## Point defects in crystals that contain aluminium: distance to the site's neighbours and maximum gap near the Fermi level

This table holds distance to the site's neighbours and maximum gap near the Fermi level of 10 point defects in crystals that contain aluminium. None of it is measured. I calculated everything with r2SCAN in VASP.

| crystal | crystal structure | defect | mean distance to neighbours (Å) | max. gap near the Fermi level (eV) |
|---|---|---|---|---|
| AlIn5As4P2 | Pmm2 | Si-doped, cell of 24 atoms | 2.39 | 0.45 |
| AlGa2Sb3 | Cm | 8.33% Te | 2.77 | 0.53 |
| Al3P2N | P3m1 | C-doped, cell of 24 atoms | 1.94 | 0.81 |
| Al3As2P | Imm2 | Ti-doped, cell of 30 atoms | 2.49 | 0.86 |
| Al3InSb4 | P-43m | 25% Ge | 2.54 | 0.95 |
| YSc3Al2N6 | Cm | 5.56% C | 2.32 | 1.30 |
| Al4As3P | R3m | Se-doped, cell of 32 atoms | 2.55 | 1.35 |
| ScAl2InN4 | I-4 | Pb-doped, cell of 32 atoms | 2.31 | 1.66 |
| LaYAl2O6 | R32 | Pb-doped, cell of 40 atoms | 2.22 | 2.19 |
| Al2Ga2SnO8 | C2/m | 6.25% Cl | 2.47 | 2.80 |

The distance to the site's neighbours ranges from 1.94 Å for C-doped Al3P2N to 2.77 Å for AlGa2Sb3 with 8.33% Te. In this table the maximum gap near the Fermi level does not follow the distance to the site's neighbours in any clear way.